## Crystals of space group P3m1: density of states near the Fermi level, density and volume per atom

Listed below are 14 crystals of space group P3m1. Their density of states near the Fermi level, density and volume per atom were calculated in VASP 6.6.1 with optB88-vdW. Mean atomic mass: from the formula, not from the calculations.

| crystal | DOS within 0.2 eV of the Fermi level (states/eV per atom) | density (g/cm³) | volume per atom (Å³) | mean atomic mass (u) |
|---|---|---|---|---|
| SiC | 0.3 | 2.96 | 11.24 | 20.0 |
| GaB2As2P | 0.1 | 4.66 | 16.16 | 45.4 |
| TiAl2Ag | 0.9 | 5.19 | 16.76 | 52.4 |
| Ga2AsN | 0.1 | 5.48 | 17.30 | 57.1 |
| SiGeSn | 0.1 | 4.53 | 26.83 | 73.1 |
| TiGa2Ag | 0.8 | 7.02 | 17.46 | 73.8 |
| TaMoN2 | 0.6 | 10.00 | 12.66 | 76.2 |
| Ge2Sn5C3 | 0.2 | 6.03 | 21.35 | 77.5 |
| CuAgRu | 1.0 | 10.40 | 14.50 | 90.8 |
| TiIn2Ag | 0.7 | 7.50 | 21.33 | 96.3 |
| GaAuSe2 | 0.3 | 6.63 | 26.59 | 106.2 |
| GaAuPd2Sn | 0.5 | 10.43 | 19.05 | 119.6 |
| AgAuPd2Sn | 0.4 | 10.90 | 19.39 | 127.3 |
| GePb4C | 0.4 | 9.03 | 27.99 | 152.2 |

On the whole, the higher the density, the higher the mean atomic mass. For TaMoN2 the density is higher than for GaAuSe2 (10.00 g/cm³, 6.63 g/cm³), but the mean atomic mass is lower (76.2 u, 106.2 u). Density is mean atomic mass over volume per atom. Each atom of GaAuSe2 occupies 26.59 Å³, while in TaMoN2 it is only 12.66 Å³, so GaAuSe2 is less dense although its atoms are heavier. Likewise, TiAl2Ag has a higher density than SiGeSn (5.19 g/cm³ against 4.53 g/cm³) but a lower mean atomic mass (52.4 u against 73.1 u). SiGeSn has heavier atoms than TiAl2Ag yet is less dense. The reason is the volume per atom, 26.83 Å³ against 16.76 Å³. AgAuPd2Sn tops the table in density with 10.90 g/cm³, and SiC comes last with 2.96 g/cm³. Density rises steadily along TiAl2Ag 5.19 g/cm³, TiGa2Ag 7.02 g/cm³, TiIn2Ag 7.50 g/cm³, where one element moves down its group.